For 13 crystals of four elements, the table gives the volume per atom and density as calculated with r2SCAN in VASP 6.6.1.

```
crystal     structure  volume per atom (Å³)  density (g/cm³)
Hf5Ge2SnC2        R3m                 20.40              9.6
YNb5VSn6         Cmm2                 20.89              8.0
HfTaNb2O8        Pmmm                 11.99              7.8
SrCaNi8Sn4       I422                 16.63              7.6
GaIn4BN6           P3                 12.88              6.7
NaScW2O8          I-4                 11.68              6.7
InCdBiTe          R3m                 37.00              6.3
MnCu2SnTe4      I-42m                 29.37              5.7
Zn3InAs2P       P-6m2                 20.77              5.6
Sc2GaInN4          Pm                 13.91              4.9
Sc3ZrB2C4        Amm2                 11.91              4.1
Ca8BiAs3O2       Amm2                 23.81              3.9
ZnAg2SiH8        P3m1                 14.17              3.1
```

The volume per atom ranges from 11.68 Å³ for NaScW2O8 to 37.00 Å³ for InCdBiTe. In this table, the density and the volume per atom show no clear connection. The relation used here is density = 1.6605 × mean atomic mass / volume per atom, with mass in u, volume in Å³ and density in g/cm³.

These calculations say nothing about whether all the crystals can be made. Some of them exist only on paper.